### Calculated Young's modulus and mean nearest-neighbour distance of crystals of three elements

Calculations with PBEsol, run in the unnamed code, supply the Young's modulus and mean nearest-neighbour distance of the 20 crystals of three elements in the table.

```
crystal              Young's modulus (GPa)  mean nearest-neighbour distance (Å)
GaInTe5 (I-4)                        40.21                               2.7360
Al3InSe4 (Pm-3m)                     52.52                               2.7623
NaBiSe2 (R-3m)                       55.42                               2.9571
SrCaTe2 (P4/mmm)                     58.03                               3.2298
Zn2TeSe (I-42d)                      68.38                               2.4946
Sn3TeSe2 (C2/c)                      75.40                               2.9781
MnNi4Ge3 (Im-3m)                    102.03                               2.4993
TiNb2Al (P4/mmm)                    113.18                               2.7963
ScZnCu (Cmcm)                       114.35                               2.5898
Ti5AlSb2 (I4/mcm)                   175.59                               2.6894
ScGa3O6 (R-3)                       217.28                               1.9354
Ga2Ni9Ge (P-3m1)                    233.83                               2.4886
ZnAl2O4 (spinel)                    265.67                               1.9211
Ta2Al3Pt (P6_3/mmc)                 286.68                               2.6155
Hf2TaSi2 (P4/mbm)                   291.88                               2.5575
HfWN (P3m1)                         352.41                               2.1499
Sc2AlN3 (Immm)                      386.31                               2.1248
Ta4NbC4 (I4/m)                      458.61                               2.1310
NbMoN2 (P-6m2)                      498.80                               2.1813
YHf2B6 (R-3m)                       508.50                               2.0597
```

At the top of the range in Young's modulus stands YHf2B6 with 508.50 GPa. At the bottom stands GaInTe5 with 40.21 GPa. As a rule, the crystals with the larger mean nearest-neighbour distance show the lower Young's modulus.

One exception involves NbMoN2 and ZnAl2O4. Although NbMoN2 has the larger mean nearest-neighbour distance, with 2.1813 Å against 1.9211 Å, its Young's modulus of 498.80 GPa is higher than that of ZnAl2O4, 265.67 GPa. A mean Young's modulus of 412.51 GPa characterizes the 3 crystals that contain nitrogen, while the remaining crystals average 183.39 GPa.